Computed mean nearest-neighbour distance, formation energy and density of selected crystals of two elements

Listed are 16 crystals of two elements with their mean nearest-neighbour distance, formation energy and density, as calculated by SevenNet-l3i5 in SevenNet. The mean atomic mass is not a result of the calculations but follows from the formula.

```
crystal	structure	mean atomic mass (u)	mean nearest-neighbour distance (Å)	formation energy (eV/atom)	density (g/cm³)
PtRu2	P6_3/mmc	132.41	2.660	0.06	15.169
SiGe	C2/m	50.36	2.401	0.00	3.808
NiAs	P6_3/mmc	66.81	2.357	-0.07	6.417
CdAg2	Immm	109.38	2.972	-0.07	9.566
PtSi4	Ccce	61.48	2.421	-0.13	6.481
Ni3Sb	Cu3Au type	74.46	2.634	-0.16	9.574
V3Sb	Pm-3n	68.65	2.540	-0.20	7.590
TiZn3	Cu3Au type	61.00	2.776	-0.22	6.698
TiMo	CsCl type	71.91	2.742	-0.28	7.528
NiP3	Im-3	37.90	2.257	-0.35	4.210
CrN	rock salt	33.00	2.079	-0.43	6.102
MgRh	CsCl type	63.61	2.708	-0.48	6.907
TiPd	Pmma	77.14	2.745	-0.57	8.106
HfAu2	I4/mmm	190.81	2.889	-0.58	16.832
TiSi2	Cmcm	34.68	2.507	-0.58	4.025
GeO2	P6_3/mmc	34.88	1.731	-1.50	2.720
```

The mean nearest-neighbour distance is largest for CdAg2, with 2.972 Å, and smallest for GeO2, with 1.731 Å. On the whole, the density is higher where the mean nearest-neighbour distance is larger, although the tendency is not strict.

One departure from this is found for TiZn3 compared with Ni3Sb. The mean nearest-neighbour distance is larger for TiZn3 (2.776 Å against 2.634 Å), but the density is lower (6.698 g/cm³ against 9.574 g/cm³). PtRu2 and MgRh have nearly the same mean nearest-neighbour distance (2.660 Å and 2.708 Å) but clearly different values of the density (15.169 g/cm³ and 6.907 g/cm³).